Change in volume per atom and distance to the site's neighbours of point defects in crystals that contain oxygen

The change in volume per atom and distance to the site's neighbours of 11 point defects in crystals that contain oxygen were calculated with WC in SIESTA 5.4.2, and the results are collected in the following table.

```
crystal   crystal structure                                               defect  change in volume (%)  mean distance to neighbours (Å)
K2CaC2O6               R-3m                           Sr-doped, cell of 44 atoms                 −1.62                             2.68
NiO               rock salt                                             12.5% Au                  6.79                             2.34
PbO2               P4_2/mnm                            C-doped, cell of 24 atoms                  1.94                             2.30
HfSnO4                 Cmmm       12.5% F, +3% biaxial strain in the (001) plane                  3.08                             2.24
Ta3VO10                  Pm                                                 5% N                  0.83                             1.99
Cu2PbO2                C2/c                                             12.5% Zn                  0.59                             1.87
Ca2WMoO8                 C2                                              12.5% N                  2.54                             1.85
SiO2                     C2                           Ga-doped, cell of 24 atoms                 −1.22                             1.84
Mg3ZnO4                  Cm  16.7% Al, −1.5% biaxial strain in the (11-20) plane                 −0.12                             1.84
ZnCdC2O6                R-3                                               25% Ga                  5.08                             1.78
WMoO6                  P4mm                           Cr-doped, cell of 32 atoms                 −1.48                             1.77
```

Sorting the crystals by distance to the site's neighbours leaves the change in volume per atom scattered, so within this table the two are not clearly related.